Table of surface energy and work function for films that contain phosphorus

Here are surface energy and work function for 8 films that contain phosphorus. The calculations used PBEsol and were carried out in GPAW 26.7.0 with local orbitals.

| crystal | crystal structure | film | surface energy (J/m²) | work function (eV) |
|---|---|---|---|---|
| PtP2(001) | Pa-3 | 8.5 Å | 1.8 | 5.33 |
| AsP(11-20) | R3m | 16.3 Å | 0.9 | 4.80 |
| RuP2(100) | Pnnm | 12.8 Å | 2.8 | 5.01 |
| As3P(10-11) | R-3m | 16.2 Å | 0.5 | 4.36 |
| WP(100) | Pnma | 11.4 Å | 2.6 | 5.02 |
| Co2P(001) | Pnma | 6.5 Å | 2.9 | 4.48 |
| RuWP2(010) | Pmn2_1 | 17.4 Å | 2.5 | 4.86 |
| SiP2(001) | Pa-3 | 11.4 Å | 0.8 | 4.91 |

The work function ranges from 4.36 eV for As3P(10-11) to 5.33 eV for PtP2(001). The work function does not follow the surface energy in any clear way here.